**Table of lattice parameter b, formation energy and minimum direct gap for crystals of space group Cmm2**

The 7 crystals of space group Cmm2 in this table are compared by lattice parameter b, formation energy and minimum direct gap. The calculations used LDA and were run in SIESTA.

```
crystal       b (Å)  formation energy (eV/atom)  minimum direct gap (eV)
TiIr2WO8      6.652                       -2.23                     0.67
Sc2Al3In3N8   6.669                       -1.31                     1.88
HfSiGe2O8     6.346                       -2.65                     2.11
Zn2Hg3Pb3Se8  8.848                       -0.29                     0.84
ZrSiGe2O8     6.375                       -2.60                     2.02
Mg3Zn2Hg3Se8  8.423                       -0.69                     0.68
SiGe2SnO8     6.313                       -2.17                     1.51
```

Zn2Hg3Pb3Se8 has the largest lattice parameter b in the table (8.848 Å). The smallest lattice parameter b is found for SiGe2SnO8 (6.313 Å). With some exceptions, the crystals with larger lattice parameters b are also those with higher formation energies. Compare ZrSiGe2O8 (lattice parameter b 6.375 Å, formation energy -2.60 eV/atom) with SiGe2SnO8 (lattice parameter b 6.313 Å, formation energy -2.17 eV/atom). The lattice parameter b is larger for ZrSiGe2O8, but the formation energy is lower, contrary to the tendency. The mean lattice parameter b is 6.421 Å for the 4 crystals that contain oxygen and 7.980 Å for all others.